Crystals that contain oxygen: elastic constant C13, elastic constant C11, Young's modulus and density

The elastic constant C13, elastic constant C11, Young's modulus and density shown here for 16 crystals that contain oxygen come from SevenNet-l3i5 calculations run in SevenNet 0.13.0.

```
crystal	C13 (GPa)	C11 (GPa)	Young's modulus (GPa)	density (g/cm³)
Mg6TeSO12 (R-3)	84.80	240	167.91	3.8
ZrTiMn2O6 (R3)	95.19	252	133.93	4.8
Sr6GaBiO2 (P4/mmm)	16.03	52	44.13	5.0
Zn3Ga2O6 (R3m)	101.85	218	122.38	5.6
Zr4SiO10 (R-3m)	201.24	292	149.16	5.7
NaTi2BiO6 (P4/mmm)	130.74	286	200.06	5.9
BaSrTiSnO6 (P4/mmm)	88.94	277	235.45	6.0
InCu3O2 (R-3m)	40.67	73	30.75	6.0
LaTaGe2O8 (I-4m2)	112.87	275	156.40	6.3
Fe2RuBiO6 (R3)	105.45	208	108.42	7.0
HfVO4 (I4_1md)	125.64	397	209.88	7.0
LuAlIn2O6 (R3)	97.97	289	183.92	7.3
InAgO (P4/mmm)	44.93	51	33.07	7.6
In2CO (R-3m)	58.90	185	92.43	7.6
Cs3Ta2NbO9 (P-3m1)	108.59	315	270.08	7.7
Ba2HfReO6 (P4/mmm)	104.23	299	200.99	8.6
```

Of all entries, HfVO4 has the highest elastic constant C11, at 397 GPa, and InAgO the lowest, at 51 GPa. Crystals with a higher elastic constant C11 mostly have a higher Young's modulus as well. Zr4SiO10 and BaSrTiSnO6 go against this tendency. The elastic constant C11 of Zr4SiO10 is higher (292 GPa against 277 GPa), but its Young's modulus is lower (149.16 GPa against 235.45 GPa). The 4 crystals that contain indium have a mean elastic constant C11 of 150 GPa, the others one of 259 GPa.